Calculated values for crystals that contain antimony: elastic constant C12, density and volume per atom

For 8 crystals that contain antimony, the elastic constant C12, density and volume per atom were computed with MACE using MACE-MPA-0+D3(BJ). The values are collected in the table below. Only the mean atomic mass is independent of the calculations. It is obtained from the formula of each crystal.

```
crystal           mean atomic mass (u)  C12 (GPa)  density (g/cm³)  volume per atom (Å³)
K2Hg2SbP (P-6m2)                   105         45            5.816                 30.08
Zn2SbI (P3m1)                       95         38            4.955                 31.79
CuSbPI (P3m1)                       86         33            6.132                 23.23
BiSbTe2 (P3m1)                     146         24            7.319                 33.24
BiSb3Te5Se (R3m)                   129         23            6.871                 31.20
GaSbI3Cl3 (P3)                      85         10            4.074                 34.57
BiSbI3Cl3 (P3)                     102          5            4.521                 37.54
BiSbI6 (P312)                      137          5            5.447                 41.62
```

A higher elastic constant C12 generally goes along with a smaller volume per atom in this table. Counter to this trend, the elastic constant C12 of K2Hg2SbP (45 GPa) is higher than that of CuSbPI (33 GPa), and yet the volume per atom of K2Hg2SbP (30.08 Å³) is larger than that of CuSbPI (23.23 Å³). Splitting the table, one finds a mean elastic constant C12 of 14 GPa among the 4 crystals that contain bismuth and of 32 GPa among the others.

Not all of these crystals need exist outside of calculation. Results of this kind leave open whether they can be made.